Below are 13 point defects in crystals that contain arsenic. For each, the table gives distance to the site's neighbours, change in volume per atom and maximum gap near the Fermi level, calculated with r2SCAN in GPAW.

```json
[
  {"crystal": "AlAs", "crystal structure": "wurtzite", "defect": "25% Zn", "mean distance to neighbours (Å)": 2.469, "change in volume (%)": -0.76, "max. gap near the Fermi level (eV)": 1.4},
  {"crystal": "AlGa2AsP2", "crystal structure": "P3m1", "defect": "12.5% Sn", "mean distance to neighbours (Å)": 2.581, "change in volume (%)": 3.02, "max. gap near the Fermi level (eV)": 0.8},
  {"crystal": "Al4BSbAs4", "crystal structure": "Cm", "defect": "25% Zn", "mean distance to neighbours (Å)": 2.447, "change in volume (%)": -1.59, "max. gap near the Fermi level (eV)": 0.4},
  {"crystal": "In5As4P", "crystal structure": "Cm", "defect": "20% Zn", "mean distance to neighbours (Å)": 2.435, "change in volume (%)": -5.14, "max. gap near the Fermi level (eV)": 0.6},
  {"crystal": "AlGa2As3", "crystal structure": "P6_3mc", "defect": "Zn-doped, cell of 36 atoms", "mean distance to neighbours (Å)": 2.443, "change in volume (%)": -0.23, "max. gap near the Fermi level (eV)": 1.1},
  {"crystal": "Al2AsP", "crystal structure": "Pm", "defect": "16.7% S", "mean distance to neighbours (Å)": 2.458, "change in volume (%)": -0.49, "max. gap near the Fermi level (eV)": 1.5},
  {"crystal": "InAs", "crystal structure": "zinc blende", "defect": "Te-doped, cell of 32 atoms", "mean distance to neighbours (Å)": 2.813, "change in volume (%)": 2.48, "max. gap near the Fermi level (eV)": 0.4},
  {"crystal": "AlInSbAs", "crystal structure": "P3m1", "defect": "Sn-doped, cell of 36 atoms", "mean distance to neighbours (Å)": 2.789, "change in volume (%)": 1.68, "max. gap near the Fermi level (eV)": 0.3},
  {"crystal": "B4SbAs3", "crystal structure": "Cm", "defect": "16.7% Si", "mean distance to neighbours (Å)": 2.043, "change in volume (%)": -0.94, "max. gap near the Fermi level (eV)": 0.8},
  {"crystal": "Al3Ga2As5", "crystal structure": "R3m", "defect": "Zn-doped, cell of 30 atoms", "mean distance to neighbours (Å)": 2.444, "change in volume (%)": -0.24, "max. gap near the Fermi level (eV)": 1.3},
  {"crystal": "Al3Ga4As7", "crystal structure": "Cm", "defect": "Ge-doped, cell of 28 atoms", "mean distance to neighbours (Å)": 2.522, "change in volume (%)": 0.99, "max. gap near the Fermi level (eV)": 1.0},
  {"crystal": "Tl2SnAs2S6", "crystal structure": "P-3", "defect": "Pb-doped, cell of 33 atoms", "mean distance to neighbours (Å)": 2.651, "change in volume (%)": 0.96, "max. gap near the Fermi level (eV)": 1.3},
  {"crystal": "Ga3CuAs2Te2", "crystal structure": "P-4m2", "defect": "Bi-doped, cell of 32 atoms", "mean distance to neighbours (Å)": 2.663, "change in volume (%)": 2.09, "max. gap near the Fermi level (eV)": 0.2}
]
```

Change in volume per atom and distance to the site's neighbours tend to move together. Where the change in volume per atom is larger, the distance to the site's neighbours is mostly larger. AlGa2AsP2 with 12.5% Sn goes against this. Its change in volume per atom is larger than that of Sn-doped AlInSbAs, 3.02 % against 1.68 %. Yet its distance to the site's neighbours is smaller: 2.581 Å against 2.789 Å. Split the table in two. The 3 crystals that contain indium average 2.679 Å in distance to the site's neighbours, the others 2.472 Å.